This brief covers 14 crystals of space group Cmce. Their density and volume per atom, as listed in the table, were calculated with PBE in the unnamed code. Unlike the other columns, the mean atomic mass is determined by the formula alone.

| crystal | mean atomic mass (u) | density (g/cm³) | volume per atom (Å³) |
|---|---|---|---|
| PbO2 | 79.7 | 9.97 | 13.28 |
| Ge | 72.6 | 5.62 | 21.46 |
| Ga | 69.7 | 5.70 | 20.30 |
| N | 14.0 | 0.79 | 29.50 |
| In | 114.8 | 6.27 | 30.43 |
| H | 1.0 | 0.11 | 15.40 |
| Pb | 207.2 | 9.11 | 37.76 |
| MgH2 | 8.8 | 1.60 | 9.11 |
| O | 16.0 | 2.11 | 12.58 |
| Au | 197.0 | 17.29 | 18.92 |
| Te | 127.6 | 5.87 | 36.08 |
| Si | 28.1 | 2.75 | 16.97 |
| Co | 58.9 | 8.41 | 11.63 |
| Sb | 121.8 | 6.19 | 32.65 |

The table shows a tendency for mean atomic mass and volume per atom to increase together: where the mean atomic mass is higher, the volume per atom is mostly larger. The tendency does not hold for PbO2 and N. Although PbO2 has a higher mean atomic mass (79.7 u, against 14.0 u for N), its volume per atom of 13.28 Å³ is smaller than the 29.50 Å³ of N.

Au and In also do not follow the trend. The mean atomic mass is higher for Au (197.0 u) than for In (114.8 u), while the volume per atom of Au (18.92 Å³) is smaller than that of In (30.43 Å³). The largest volume per atom in the table belongs to Pb (37.76 Å³). The smallest belongs to MgH2 (9.11 Å³).